Calculated values of degree of spin polarisation near the Fermi level, density of states near the Fermi level and net spin moment per atom follow for 13 crystals that contain oxygen. Method: WC. Program: FLEUR MaX-R8.1. The input structures had already been relaxed using PBEsol. The mean atomic mass is not a calculated result. It follows from the formula.

```
crystal                    degree of spin polarisation (%)  mean atomic mass (u)  DOS within 0.2 eV of the Fermi level (states/eV per atom)  net moment per atom (μB)
Sm2CuO4 (I4/mmm)                                     94.80                    61                                                      1.560                       1.4
PrO2 (fluorite)                                     100.00                    58                                                      2.432                       0.3
NdMnO3 (cubic perovskite)                            85.06                    49                                                      1.608                       1.3
Sr2RuSnO6 (I4/m)                                     99.73                    49                                                      0.494                       0.2
NdCrO3 (cubic perovskite)                            99.46                    49                                                      1.500                       1.2
La2VCuO6 (P4/mmm)                                    54.09                    49                                                      0.362                       0.1
TiTaO4 (R-3m)                                        89.97                    49                                                      0.692                       0.2
Sr2NbRuO6 (C2/m)                                     66.99                    47                                                      0.348                       0.1
MnFeSO (R3m)                                         35.66                    40                                                      0.865                       1.8
Sr2MnFeO6 (P4/mmm)                                   22.79                    38                                                      0.236                       0.7
NbVO4 (P-4m2)                                        82.28                    35                                                      0.300                       0.3
TiNbO4 (P4/mmm)                                      90.82                    34                                                      0.624                       0.2
Li2MnCoO4 (I-4m2)                                    19.03                    24                                                      0.220                       0.5
```

The degree of spin polarisation near the Fermi level ranges from 19.03 % for Li2MnCoO4 to 100.00 % for PrO2. Sorting by degree of spin polarisation near the Fermi level roughly sorts by density of states near the Fermi level too. A higher degree of spin polarisation near the Fermi level mostly means a higher density of states near the Fermi level. An exception: Sr2RuSnO6 has a higher degree of spin polarisation near the Fermi level than NdMnO3 (99.73 %, 85.06 %), but a lower density of states near the Fermi level (0.494 states/eV per atom, 1.608 states/eV per atom). The 4 crystals that contain manganese have a mean degree of spin polarisation near the Fermi level of 40.63 %. The others average 86.46 %.